**Computed volume per atom and band gap for crystals that contain oxygen**

The table lists the calculated volume per atom and band gap of 6 crystals that contain oxygen. All values were obtained with PBEsol in the unnamed plane-wave code.

```
crystal    structure  volume per atom (Å³)  band gap (eV)
HfTi2WO8        Cmm2                  11.1           0.00
TiMnO4        Pmn2_1                  10.5           0.93
NbSbO4        Pna2_1                  13.4           2.62
ZnAg2O4       I4_1/a                  11.4           0.84
Ca3Nb2O8        C2/m                  14.4           4.04
TaPb2BiO6       Pmm2                  16.7           1.36
```

- Where the band gap is larger, the volume per atom is mostly larger too.
- This trend is not followed by TiMnO4 and HfTi2WO8. For TiMnO4, the band gap is 0.93 eV and the volume per atom is 10.5 Å³, while for HfTi2WO8 they are 0.00 eV and 11.1 Å³. Thus the band gap of TiMnO4 is larger, but its volume per atom is smaller.
- The largest band gap in the table is found for Ca3Nb2O8, at 4.04 eV, and the smallest for HfTi2WO8, at 0.00 eV.